For 7 point defects in crystals that contain tin, the table gives the gap between filled and empty levels and defect formation energy as calculated with PBE in ABINIT.

| crystal | crystal structure | defect | gap between filled and empty levels (eV) | defect formation energy (eV) |
|---|---|---|---|---|
| Si3Ge2SnN8 | Pm | N vacancy (site 8 of 8), cell of 27 atoms | 0.0 | 5.06 |
| SnC | wurtzite | Sn interstitial, cell of 37 atoms | 0.0 | 7.17 |
| MgZnSn2O6 | R3 | Sn-on-Zn antisite, cell of 40 atoms | 0.8 | 1.67 |
| GeSnO4 | I4_1md | O vacancy (next to 2 Ge and 1 Sn), cell of 35 atoms | 0.6 | 3.61 |
| SiGe2SnO8 | Cmm2 | O vacancy (next to 2 Ge and 1 Si), cell of 23 atoms | 1.5 | 4.03 |
| Si2SnO6 | C2 | Si-on-Sn antisite, cell of 36 atoms | 3.3 | -4.24 |
| Mg4SnPbO8 | F-43m | O vacancy (next to 3 Mg and 1 Pb), cell of 27 atoms | 0.9 | 1.78 |

Averaged over the 3 crystals that contain silicon, the gap between filled and empty levels is 1.6 eV, against 0.6 eV for the rest. On the whole, the defect formation energy falls as the gap between filled and empty levels rises, though not in every case. A counterexample is the O vacancy in SiGe2SnO8, whose gap between filled and empty levels of 1.5 eV is larger than the 0.8 eV of the Sn-on-Zn antisite in MgZnSn2O6, while its defect formation energy, 4.03 eV, is higher than the 1.67 eV found for the Sn-on-Zn antisite in MgZnSn2O6. Energies are for neutral defects whose atoms are exchanged with the pure elements.